# Point defects in crystals that contain nitrogen: calculated maximum atomic spin moment and maximum gap near the Fermi level

This table gathers calculated values of the maximum atomic spin moment and maximum gap near the Fermi level for 9 point defects in crystals that contain nitrogen. All of them come from r2SCAN calculations run in VASP 6.6.1. The structures used here were relaxed beforehand with PBEsol, a separate method from the one used for the properties.

| crystal | crystal structure | defect | max. spin moment of an atom (μB) | max. gap near the Fermi level (eV) |
|---|---|---|---|---|
| Ge3N4 | P31c | Ge vacancy (site 2 of 2), cell of 27 atoms | 0.692 | 1.2 |
| TiGeN2O | Cm | 8.33% C | 0.345 | 1.3 |
| GaN | wurtzite | Ga vacancy, cell of 35 atoms | 0.519 | 1.4 |
| Li2SnN2 | P-3m1 | Sn vacancy, cell of 44 atoms | 0.389 | 1.7 |
| Si3Ge3N8 | Pm | 6.25% Se | 0.252 | 1.8 |
| ScAlIn2N4 | C2/m | Sc vacancy, cell of 31 atoms | 0.234 | 1.9 |
| Al3BN4 | P-42m | H interstitial, +2.4% biaxial strain in the (001) plane, cell of 33 atoms | 0.211 | 2.0 |
| Si3N4 | P6_3/m | close pair of C dopants, cell of 28 atoms | 0.418 | 2.4 |
| LiH2N | I-4 | O-doped, cell of 32 atoms | 0.084 | 2.6 |

Among all entries, the Ge vacancy in Ge3N4 shows the largest maximum atomic spin moment and O-doped LiH2N the smallest maximum atomic spin moment, with values of 0.692 μB and 0.084 μB respectively. Comparing the columns shows that a smaller maximum gap near the Fermi level mostly accompanies a larger maximum atomic spin moment, even if the pattern has exceptions. Not every pair fits the tendency. The maximum atomic spin moment of Si3N4 (close pair of C dopants) (0.418 μB) is larger than that of Si3Ge3N8 with 6.25% Se (0.252 μB), but the maximum gap near the Fermi level of Si3N4 (close pair of C dopants), 2.4 eV, is larger than the 1.8 eV found for Si3Ge3N8 with 6.25% Se.